# Calculated mean nearest-neighbour distance and transverse speed of sound for crystals of space group Imm2

The table below covers 13 crystals of space group Imm2. The mean nearest-neighbour distance and transverse speed of sound in it were calculated with PET-OMat-S+D3(BJ), using UPET. The mean atomic mass is set by the formula alone, and the calculations don't enter into it.

```
crystal,mean nearest-neighbour distance (Å),mean atomic mass (u),transverse speed of sound (km/s)
B3AsP2,1.96,28.22,6.04
Al5B2P7,2.17,26.67,4.85
YScInN3,2.29,48.45,4.05
CuSi2P3,2.22,35.44,3.94
Al3AsP2,2.37,36.30,3.91
AlGa4In2P7,2.40,53.74,3.20
Ga3SbAsP,2.46,72.80,2.66
Hf3Si3N8,1.81,52.27,2.49
AlGa4In2Sb7,2.70,99.13,2.17
Lu3NiPt2Bi3,2.77,177.86,1.99
Zn2HgSe2S,2.44,86.89,1.91
CsInP2S6,2.29,50.20,1.63
Cd4HgSe5,2.65,104.51,1.51
```

Now compare transverse speed of sound with mean atomic mass: crystals with a higher transverse speed of sound mostly have a lower mean atomic mass. Against the trend, Ga3SbAsP has a higher transverse speed of sound than CsInP2S6, 2.66 km/s against 1.63 km/s, and a mean atomic mass that is higher, 72.80 u against 50.20 u. Among these crystals, B3AsP2 has the highest transverse speed of sound, 6.04 km/s, while Cd4HgSe5 has the lowest, 1.51 km/s. Take the 3 crystals that contain arsenic. Their mean transverse speed of sound is 4.20 km/s. For the remaining crystals it's 2.77 km/s.